The workflow computed band gap, effective hole mass and effective electron mass for 13 crystals that contain aluminium. It used optB88-vdW as the method and SIESTA as the program. The results are collected in the following table. The crystal structures were relaxed beforehand with PBE. Mean atomic masses are taken from the chemical formulas. They are not outputs of the calculations.

| crystal | band gap (eV) | hole mass (mₑ) | electron mass (mₑ) | mean atomic mass (u) |
|---|---|---|---|---|
| AlIn5P6 (Pm) | 0.830 | 0.16 | 0.070 | 65.58 |
| AlGaIn4P6 (Pm) | 0.849 | 0.16 | 0.079 | 61.82 |
| AlGa2In3P6 (Pm) | 1.006 | 0.18 | 0.090 | 58.06 |
| AlGaInP3 (Imm2) | 1.419 | 0.23 | 0.138 | 50.74 |
| AlInP2 (P3m1) | 1.194 | 0.28 | 0.389 | 50.94 |
| GaAlP2 (P3m1) | 1.592 | 0.31 | 0.352 | 39.66 |
| AlGa2BN4 (Pm) | 2.936 | 0.58 | 0.290 | 29.16 |
| Nb3Al3N8 (R-3m) | 0.814 | 0.59 | 0.396 | 33.69 |
| Al5GaN6 (P31m) | 3.820 | 0.62 | 0.301 | 24.06 |
| Ta3Al3N8 (R-3m) | 1.339 | 0.66 | 0.399 | 52.56 |
| Al5In2BN8 (P3m1) | 1.073 | 0.74 | 0.309 | 30.46 |
| Al2O3 (R-3c) | 6.037 | 1.23 | 0.379 | 20.39 |
| Al3InO6 (R3) | 3.534 | 2.36 | 0.359 | 29.18 |

The mean atomic mass and the band gap mostly move in opposite directions. Where the mean atomic mass is higher, the band gap is usually smaller. Compare Ta3Al3N8 with Nb3Al3N8. The mean atomic mass is 52.56 u for Ta3Al3N8 and 33.69 u for Nb3Al3N8, so it is higher for Ta3Al3N8. The band gap is 1.339 eV for Ta3Al3N8 and 0.814 eV for Nb3Al3N8, which is larger for Ta3Al3N8.

The comparison of AlGaInP3 with Al5In2BN8 gives another exception. AlGaInP3 reaches the higher mean atomic mass of the two, with 50.74 u for AlGaInP3 and 30.46 u for Al5In2BN8. For band gap, the value of AlGaInP3 is larger, with 1.419 eV for AlGaInP3 and 1.073 eV for Al5In2BN8. The mean band gap is 1.148 eV for the 6 crystals that contain phosphorus and 2.793 eV for all others.